## Results for crystals of two elements: density and volume per atom

The following table holds density and volume per atom of 10 crystals of two elements, as computed with r2SCAN+rVV10 in VASP. Mean atomic mass needs no calculation. The formula fixes it.

| crystal | density (g/cm³) | volume per atom (Å³) | mean atomic mass (u) |
|---|---|---|---|
| NaF (rock salt) | 2.962 | 11.8 | 20.99 |
| SiSe (WC type) | 4.458 | 19.9 | 53.53 |
| InP (zinc blende) | 4.751 | 25.5 | 72.90 |
| GeSe (Pnma) | 5.304 | 23.7 | 75.80 |
| CdSe (zinc blende) | 5.564 | 28.6 | 95.69 |
| CuS (rock salt) | 5.590 | 14.2 | 47.80 |
| ZrSe3 (Cmme) | 6.022 | 22.6 | 82.03 |
| MoSi2 (I4/mmm) | 6.307 | 13.3 | 50.71 |
| In3Se (Cu3Au type) | 6.719 | 26.2 | 105.86 |
| PbSe (rock salt) | 8.182 | 29.0 | 143.09 |

The table shows the volume per atom mostly following the mean atomic mass: higher mean atomic mass, larger volume per atom. ZrSe3 and InP do not fit the tendency. With the higher mean atomic mass (82.03 u against 72.90 u), ZrSe3 still has the smaller volume per atom (22.6 Å³ against 25.5 Å³). PbSe has the largest volume per atom in the table, at 29.0 Å³, and NaF the smallest, at 11.8 Å³. Mean volume per atom: 25.0 Å³ for the 6 crystals that contain selenium, 16.2 Å³ for all others.